# Formation energy and effective electron mass across crystals of space group R3m

This table covers 13 crystals of space group R3m. It shows formation energy and effective electron mass. These were computed with PBE, using Quantum ESPRESSO. The mean atomic mass does not depend on the method. It follows from the formula.

| crystal | formation energy (eV/atom) | electron mass (mₑ) | mean atomic mass (u) |
|---|---|---|---|
| B4SbAsP2 | -0.0105 | 0.31 | 37.73 |
| Si6SnC7 | -0.0317 | 0.43 | 26.52 |
| Al6GaSb7 | -0.1748 | 0.06 | 77.42 |
| Al6GaAs7 | -0.4679 | 0.09 | 54.00 |
| Al6GaP7 | -0.6063 | 0.35 | 32.03 |
| Cd7SeS6 | -0.6365 | 0.10 | 75.59 |
| Zn3Cd2Se2S3 | -0.6768 | 0.11 | 67.51 |
| ZnAlInS4 | -0.7439 | 0.16 | 47.92 |
| MgHgS2 | -0.7690 | 0.11 | 72.25 |
| Mg2Zn3Se2S3 | -0.9771 | 0.17 | 49.89 |
| Mg3Zn4O7 | -1.9188 | 0.25 | 31.89 |
| Al4Bi3AsO12 | -2.0129 | 0.41 | 50.09 |
| ScInCdO4 | -2.0554 | 0.24 | 48.03 |

Si6SnC7 has the largest effective electron mass, at 0.43 mₑ. Al6GaSb7 has the smallest, at 0.06 mₑ. There is a tendency here. A higher mean atomic mass mostly means a smaller effective electron mass.

The tendency does not hold for Al4Bi3AsO12 and ZnAlInS4. The mean atomic mass is 50.09 u for Al4Bi3AsO12 and 47.92 u for ZnAlInS4. The effective electron mass is 0.41 mₑ for Al4Bi3AsO12 and 0.16 mₑ for ZnAlInS4, so larger for Al4Bi3AsO12. MgHgS2 and Al6GaAs7 are another exception. The mean atomic mass of MgHgS2 is higher, 72.25 u against 54.00 u. Yet its effective electron mass is larger: 0.11 mₑ against 0.09 mₑ. These calculations do not show whether all of these crystals can be made. Some exist only on paper.